**Surface energy and mean nearest-neighbour distance of films that contain aluminium from calculation**

The following table gives the surface energy and mean nearest-neighbour distance for 18 films that contain aluminium. These values come from SevenNet-0 calculations carried out in SevenNet 0.13.0.

| crystal | crystal structure | film | surface energy (J/m²) | mean nearest-neighbour distance (Å) |
|---|---|---|---|---|
| AlBiO3(11-20) | R-3 | 10.1 Å | 0.6 | 1.9339 |
| Al2PN(11-20) | R-3m | 4.7 Å | 0.9 | 2.1094 |
| Al3GaAs3P(010) | Cm | 6.0 Å | 0.6 | 2.3905 |
| Al2CoNi(110) | P4/mmm | 4.1 Å | 1.8 | 2.3931 |
| Al5As4P(100) | I-4 | 4.5 Å | 0.7 | 2.4028 |
| Al2CoCu(010) | Pmc2_1 | 10.2 Å | 1.6 | 2.4159 |
| Al2NiCuPt(11-20) | P3m1 | 4.1 Å | 1.4 | 2.4468 |
| Al3CoRu2(100) | Cmmm | 4.1 Å | 2.1 | 2.4575 |
| AlGaInAs3(11-20) | P3m1 | 8.2 Å | 0.5 | 2.4886 |
| Al3Cu2(0001) | P-3m1 | 10.1 Å | 0.9 | 2.5002 |
| AlGaSbAs(11-20) | P3m1 | 8.5 Å | 0.4 | 2.5112 |
| Al3Pd2(0001) | P-3m1 | 15.7 Å | 1.2 | 2.5476 |
| Al4Sb3As(010) | Cm | 8.6 Å | 0.4 | 2.5530 |
| AlPt(001) | P2_13 | 12.2 Å | 1.0 | 2.5631 |
| GaAlSb2(010) | Pmc2_1 | 22.7 Å | 0.4 | 2.6776 |
| Li5Al4(10-10) | P-3m1 | 7.7 Å | 0.8 | 2.7008 |
| Nb2Al(11-20) | P6_3/mmc | 7.0 Å | 2.1 | 2.7099 |
| NbAl3(100) | I4/mmm | 7.6 Å | 1.5 | 2.7172 |

In this table, the surface energy and the mean nearest-neighbour distance vary largely independently of each other. Crystals that contain cobalt, 3 in number, have a mean surface energy of 1.8 J/m², whereas the others have one of 0.9 J/m².